**Density, mean nearest-neighbour distance and band gap across crystals that contain oxygen**

Here we have 8 crystals that contain oxygen, and for each one the table lists the density, mean nearest-neighbour distance and band gap, which we calculated with r2SCAN in the unnamed code.

| crystal | structure | density (g/cm³) | mean nearest-neighbour distance (Å) | band gap (eV) |
|---|---|---|---|---|
| LaLuGa2O6 | R32 | 8.08 | 2.030 | 4.510 |
| Ba2ZrGeO6 | Fm-3m | 6.71 | 2.138 | 4.487 |
| CdCu2SnO4 | P312 | 6.33 | 1.913 | 0.000 |
| LiAg3O2 | R-3m | 6.20 | 1.920 | 1.139 |
| Ba2VMnO6 | Pmm2 | 6.17 | 2.035 | 0.000 |
| In2CdSiO6 | P-6m2 | 6.11 | 1.932 | 0.000 |
| CaBe3O4 | I-42m | 3.14 | 1.736 | 5.738 |
| LiSiNO | Pca2_1 | 2.76 | 1.712 | 6.167 |

The density spans from 2.76 g/cm³ for LiSiNO up to 8.08 g/cm³ for LaLuGa2O6. A crystal with a higher density here usually also has a larger mean nearest-neighbour distance, though it isn't a strict rule. If you compare CdCu2SnO4 with Ba2VMnO6, it goes against the trend. CdCu2SnO4 has the higher density (6.33 g/cm³ against 6.17 g/cm³), and still its mean nearest-neighbour distance (1.913 Å) is smaller than that of Ba2VMnO6 (2.035 Å).